Ionisation energy, minimum direct gap and electron affinity for a set of films with (11-20) faces

The ionisation energy, minimum direct gap and electron affinity shown below were computed for 6 films with (11-20) faces using HSE06@PBE in GPAW 26.7.0. Before these calculations, the crystal structures had been relaxed with PBEsol.

```
crystal             crystal structure                    film  ionisation energy (eV)  minimum direct gap (eV)  electron affinity (eV)
BeO(11-20)                   wurtzite                  10.8 Å                   8.666                     7.65                    1.02
AlN(11-20)                   wurtzite                   7.8 Å                   6.579                     4.02                    2.56
Y2SO2(11-20)                    P-3m1                   7.5 Å                   5.299                     3.86                    1.54
CaPbS2(11-20)                    R-3m                   4.1 Å                   5.501                     3.39                    2.12
Ga3AsP2(11-20)                   P3m1                   7.8 Å                   5.633                     2.23                    3.86
Ga2In2Sb3As(11-20)                  –  9 Å, As at the surface                   5.144                     1.57                    3.64
```

Of all entries, Ga3AsP2(11-20) shows the largest electron affinity and BeO(11-20) the smallest. In most cases, a crystal with a larger minimum direct gap than another has a smaller electron affinity. Not every pair follows this pattern. Although AlN(11-20) has a larger minimum direct gap than Y2SO2(11-20), 4.02 eV versus 3.86 eV, its electron affinity of 2.56 eV is larger than that of Y2SO2(11-20), which is 1.54 eV.